# Germanium-doped crystals and their gap between filled and empty levels and maximum atomic spin moment

Listed here are 6 germanium-doped crystals with their gap between filled and empty levels and maximum atomic spin moment, calculated with LDA in SIESTA. Before these calculations, the structures were relaxed with HSE06.

| crystal | crystal structure | defect | gap between filled and empty levels (eV) | max. spin moment of an atom (μB) |
|---|---|---|---|---|
| KPH2O4 | Fdd2 | Ge-doped, cell of 32 atoms | 0.14 | 0.416 |
| Ta2O5 | C2/c | Ge-doped, cell of 28 atoms | 0.21 | 0.581 |
| AuPO4 | C2/c | Ge-doped, cell of 36 atoms | 0.27 | 0.493 |
| TaBiO4 | P-1 | Ge-doped, cell of 24 atoms | 0.38 | 0.453 |
| TaNO | C2/m | Ge-doped, cell of 36 atoms | 0.29 | 0.551 |
| ZnCN2 | I-42d | Ge-doped, cell of 32 atoms | 0.25 | 0.463 |

The gap between filled and empty levels shows no clear trend with the maximum atomic spin moment.